For 6 point defects in crystals that contain sulfur, the table gives maximum shift of a host atom, density of states near the Fermi level and defect formation energy as calculated with PBE in VASP 6.6.1.

```
crystal   crystal structure                               defect  max. shift of a host atom (Å)  DOS within 0.4 eV of the Fermi level (states/eV per atom)  defect formation energy (eV)
ScS               rock salt         Sc vacancy, cell of 31 atoms                            0.0                                                      0.505                         -2.88
CoNi2S4              spinel  Ni-on-Co antisite, cell of 28 atoms                            0.0                                                      0.569                          0.06
CuS2                   Pa-3         Cu vacancy, cell of 23 atoms                            0.1                                                      0.502                          0.60
Pt3Bi2S2              I2_13         Bi vacancy, cell of 27 atoms                            0.4                                                      0.280                          1.27
Ni3S4                 Fd-3m          S vacancy, cell of 27 atoms                            0.5                                                      0.587                          1.07
Ti4TeS3               P-6m2     C interstitial, cell of 33 atoms                            0.8                                                      0.752                          2.52
```

The highest defect formation energy in the table belongs to the C interstitial in Ti4TeS3, 2.52 eV, the lowest to the Sc vacancy in ScS, -2.88 eV. Crystals with a larger maximum shift of a host atom mostly have a higher defect formation energy as well. One exception is the S vacancy in Ni3S4. Its maximum shift of a host atom is larger than that of the Bi vacancy in Pt3Bi2S2, 0.5 Å against 0.4 Å, but its defect formation energy is lower, 1.07 eV against 1.27 eV.

Only neutral defects are considered, and atoms added or removed are exchanged with the pure elements.